## Films that contain aluminium: minimum direct gap and electron affinity

Calculations with PBE+D3(BJ) in SIESTA give the minimum direct gap and electron affinity for the 19 films that contain aluminium in the table below. We did not relax the structures with the same method: that step had already been done with PBE.

<table>
<tr><th>crystal</th><th>crystal structure</th><th>film</th><th>minimum direct gap (eV)</th><th>electron affinity (eV)</th></tr>
<tr><td>AlN(10-10)</td><td>wurtzite</td><td>5.4 Å</td><td>2.707</td><td>3.0</td></tr>
<tr><td>Al4C3(11-20)</td><td>R-3m</td><td>6.7 Å</td><td>1.666</td><td>3.2</td></tr>
<tr><td>Al2Ga3As5(11-20)</td><td>R3m</td><td>4.1 Å</td><td>1.956</td><td>3.5</td></tr>
<tr><td>Al2Ga3As4P(11-20)</td><td>R3m</td><td>4.0 Å</td><td>1.972</td><td>3.5</td></tr>
<tr><td>AlGa2Sb2As(010)</td><td>Imm2</td><td>4.3 Å</td><td>1.176</td><td>3.6</td></tr>
<tr><td>GaAlSb2(010)</td><td>Pmc2_1</td><td>7.6 Å</td><td>0.905</td><td>3.8</td></tr>
<tr><td>MgAlInO4(11-20)</td><td>R3m</td><td>8.3 Å</td><td>1.782</td><td>3.8</td></tr>
<tr><td>Al3BP4(010)</td><td>Cm</td><td>7.4 Å</td><td>1.655</td><td>3.8</td></tr>
<tr><td>Al2Ga3Sb5(100)</td><td>I-4m2</td><td>8.8 Å</td><td>0.693</td><td>3.9</td></tr>
<tr><td>AlGaCu2O4(11-20)</td><td>P-3m1</td><td>4.4 Å</td><td>0.950</td><td>3.9</td></tr>
<tr><td>Al3GaAs3P(11-20)</td><td>R3m</td><td>8.0 Å</td><td>1.531</td><td>4.0</td></tr>
<tr><td>Ga3AlAs4(010)</td><td>Cm</td><td>10.2 Å</td><td>1.058</td><td>4.0</td></tr>
<tr><td>InAlN2(100)</td><td>Pna2_1</td><td>8.6 Å</td><td>1.187</td><td>4.1</td></tr>
<tr><td>AlGa2B2P5(11-20)</td><td>R3m</td><td>7.2 Å</td><td>1.129</td><td>4.3</td></tr>
<tr><td>AlIn4As3P2(11-20)</td><td>R3m</td><td>6.4 Å</td><td>0.737</td><td>4.4</td></tr>
<tr><td>AlGaPN(11-20)</td><td>R3m</td><td>5.3 Å</td><td>0.790</td><td>4.5</td></tr>
<tr><td>Al3Ga2As5(100)</td><td>I-4m2</td><td>6.1 Å</td><td>0.662</td><td>4.8</td></tr>
<tr><td>Al2GaAsP2(010)</td><td>Imm2</td><td>5.9 Å</td><td>0.741</td><td>4.8</td></tr>
<tr><td>Al4SbAsP2(010)</td><td>Cm</td><td>6.1 Å</td><td>0.165</td><td>4.9</td></tr>
</table>

- If we compare two crystals, the one with the larger minimum direct gap will in most cases have the smaller electron affinity.
- InAlN2(100) and GaAlSb2(010) go against the tendency. Although the minimum direct gap of InAlN2(100) is larger (1.187 eV versus 0.905 eV), its electron affinity is larger than that of GaAlSb2(010) (4.1 eV versus 3.8 eV).
- Of all the crystals in the table, AlN(10-10) has the largest minimum direct gap, 2.707 eV, and Al4SbAsP2(010) the smallest, 0.165 eV.